Given: the elastic constant C44, Drude plasma energy, shear modulus and elastic constant C12 of 9 crystals of three elements, as calculated with PBEsol in the unnamed code.

| crystal | C44 (GPa) | Drude plasma energy (eV) | shear modulus (GPa) | C12 (GPa) |
|---|---|---|---|---|
| Sc2TeSe (R-3m) | 60.51 | 3.1 | 37 | 51 |
| RuWGe2 (Heusler) | 32.11 | 6.2 | 47 | 170 |
| NiRuSi4 (P4/mmm) | 72.96 | 5.1 | 49 | 120 |
| TaAl3Rh2 (P4mm) | 127.46 | 2.8 | 74 | 166 |
| SrGa2Ir3 (P6/mmm) | 82.59 | 5.5 | 80 | 94 |
| TiAgRu2 (I-4m2) | 132.40 | 3.8 | 92 | 212 |
| TiNbN (P3m1) | 92.89 | 2.4 | 112 | 146 |
| WMoC (R3m) | 117.17 | 6.2 | 142 | 188 |
| Ta2NbC3 (P-3m1) | 269.32 | 7.5 | 228 | 169 |

At 228 GPa, the shear modulus of Ta2NbC3 is the highest. At 37 GPa, that of Sc2TeSe is the lowest. Crystals with a higher shear modulus mostly have a higher elastic constant C44.

TiNbN and TaAl3Rh2 go against it. Although the shear modulus of TiNbN (112 GPa) is higher than that of TaAl3Rh2 (74 GPa), its elastic constant C44 (92.89 GPa) is lower than the 127.46 GPa of TaAl3Rh2. Another exception follows from WMoC and TiAgRu2. Although WMoC has a higher shear modulus (142 GPa, against 92 GPa for TiAgRu2), its elastic constant C44 is lower: 117.17 GPa against 132.40 GPa.